This table covers 11 films with (110) faces. Their surface energy and mean nearest-neighbour distance were calculated with PET-OMAD-S using UPET.

| crystal | crystal structure | film | surface energy (J/m²) | mean nearest-neighbour distance (Å) |
|---|---|---|---|---|
| WMo3(110) | P4/mmm | 4.5 Å | 3.0 | 2.5701 |
| TaMo(110) | CsCl type | 18.1 Å | 2.9 | 2.7349 |
| TaNb3(110) | Fm-3m | 11.7 Å | 2.2 | 2.7730 |
| Ti2Pd(110) | I4/mmm | 8.8 Å | 1.9 | 2.6491 |
| LaIr2As2(110) | P4/nmm | 8.7 Å | 0.9 | 2.5737 |
| MgAu(110) | CsCl type | 16.1 Å | 0.9 | 2.7952 |
| Mg2Sn(110) | antifluorite | 7.1 Å | 0.7 | 2.8900 |
| PtRhPb4(110) | Cmme | 10.1 Å | 0.6 | 2.7682 |
| ZnSnSb2(110) | I-42d | 6.7 Å | 0.5 | 2.6644 |
| ZrSnS4(110) | Imma | 7.7 Å | 0.4 | 2.4816 |
| PbSe(110) | rock salt | 13.1 Å | 0.4 | 2.8842 |

The mean nearest-neighbour distance ranges from 2.4816 Å for ZrSnS4(110) to 2.8900 Å for Mg2Sn(110). In this set, the mean nearest-neighbour distance does not follow the surface energy in any recognizable way.